**Results for crystals of space group R-3m: mean nearest-neighbour distance and formation energy**

Using VASP at the PBE level, we obtain the mean nearest-neighbour distance and formation energy of 12 crystals of space group R-3m, listed in the table. We compute the mean atomic mass from the formula rather than from the simulations.

| crystal | mean atomic mass (u) | mean nearest-neighbour distance (Å) | formation energy (eV/atom) |
|---|---|---|---|
| PtPbH6 | 51.04 | 1.757 | 0.0950 |
| CoCuSi4 | 39.14 | 2.329 | −0.1532 |
| Ti5C2N3 | 30.54 | 2.133 | −1.4256 |
| In2SbP | 95.59 | 2.855 | 0.0160 |
| BaNb2Bi2O11 | 57.32 | 2.036 | −1.7618 |
| Al3Ni2 | 39.67 | 2.500 | −0.1324 |
| InP3 | 51.94 | 2.331 | −0.0839 |
| CaZnTe2 | 90.16 | 2.996 | −0.8198 |
| Li4Tl2SeC | 65.94 | 2.584 | 0.0389 |
| Ge3N2 | 49.18 | 2.199 | 0.5275 |
| InAg | 111.34 | 3.009 | 0.0164 |
| BaAu4Bi2 | 191.88 | 2.975 | −0.2628 |

The formation energy spans from −1.7618 eV/atom for BaNb2Bi2O11 to 0.5275 eV/atom for Ge3N2. The mean atomic mass does not follow the formation energy in any clear way across these crystals.